### Formation energies in crystals of space group P6_3/mmc, computed values

Here you find calculated formation energies for 14 crystals of space group P6_3/mmc. The method is PBEsol, and the program is SIESTA. No calculation is needed for the mean atomic mass. The formula gives it.

| crystal | formation energy (eV/atom) | mean atomic mass (u) |
|---|---|---|
| MgO | -2.76 | 20.15 |
| VBe2 | -0.26 | 22.99 |
| MnBe2 | -0.31 | 24.32 |
| AlP | -0.31 | 28.98 |
| Zr4Al3C6 | -0.66 | 39.84 |
| Mg3Sn | -0.15 | 47.91 |
| Li3Bi | -0.54 | 57.45 |
| Ni2Ge | -0.30 | 63.34 |
| Ta4Al3C6 | -0.39 | 67.45 |
| Be2Os | -0.30 | 69.42 |
| ZrZn3 | -0.31 | 71.84 |
| BaTaO3 | -3.04 | 73.26 |
| Ni3Sn | -0.15 | 73.70 |
| LaGaAu | -0.76 | 135.20 |

Plot mean atomic mass against formation energy for these crystals. The points show no clear pattern.